**Crystals of space group Cmmm: computed density and density of states near the Fermi level**

The table below lists the density and density of states near the Fermi level of 6 crystals of space group Cmmm, calculated with r2SCAN+D3(BJ)+SOC in the unnamed plane-wave code.

| crystal | density (g/cm³) | DOS within 0.2 eV of the Fermi level (states/eV per atom) |
|---|---|---|
| TaMo | 14.0 | 0.67 |
| NbMo | 9.6 | 0.58 |
| Al7Ru | 4.1 | 0.45 |
| Al7Cu | 3.5 | 0.32 |
| Al7Ir | 5.3 | 0.31 |
| Al7Ag | 3.9 | 0.30 |

In terms of density of states near the Fermi level, TaMo comes out on top with 0.67 states/eV per atom, and Al7Ag at the bottom with 0.30 states/eV per atom. On the whole, density increases along with density of states near the Fermi level: where the density of states near the Fermi level is higher, the density is usually higher too. A counterexample is given by Al7Ru and Al7Ir. Although Al7Ru has the higher density of states near the Fermi level (0.45 states/eV per atom against 0.31 states/eV per atom), a lower density is obtained for it (4.1 g/cm³ against 5.3 g/cm³).